Data set: point defects in crystals that contain silicon and their outward shift of the neighbours and maximum shift of a host atom

The table lists 10 point defects in crystals that contain silicon together with their outward shift of the neighbours and maximum shift of a host atom. All values were calculated with Tersoff in LAMMPS.

| crystal | crystal structure | defect | mean outward shift of neighbours (Å) | max. shift of a host atom (Å) |
|---|---|---|---|---|
| Si15Ge | Amm2 | Si vacancy (site 6 of 8), cell of 31 atoms | 0.21 | 0.21 |
| Si7Ge | R3m | Si vacancy (site 5 of 7), cell of 31 atoms | 0.17 | 0.82 |
| SiGe3 | R-3m | Ge vacancy (site 3 of 3), cell of 31 atoms | 0.08 | 0.11 |
| Si11Ge3 | Cm | Si vacancy (site 9 of 11), cell of 55 atoms | 0.19 | 0.26 |
| Si11Ge | C2 | Si vacancy (site 1 of 6), cell of 35 atoms | 0.21 | 0.24 |
| Si3Ge2 | R3m | Ge vacancy (next to 1 Ge and 3 Si), cell of 29 atoms | -0.63 | 2.51 |
| Si7C | P-4m2 | C vacancy, cell of 31 atoms | -0.05 | 0.33 |
| SiGe | zinc blende | Ge-on-Si antisite, cell of 32 atoms | 0.03 | 0.03 |
| Si5Ge | P3m1 | Si vacancy (site 3 of 5), cell of 23 atoms | 0.61 | 0.76 |
| SiGe6 | R-3m | Ge vacancy (site 2 of 6), cell of 55 atoms | 0.09 | 0.12 |

The largest outward shift of the neighbours in the table belongs to the Si vacancy in Si5Ge, at 0.61 Å. The smallest belongs to the Ge vacancy in Si3Ge2, at -0.63 Å. Sorting by the maximum shift of a host atom does not put the outward shift of the neighbours in any clear order. The two quantities appear unrelated here.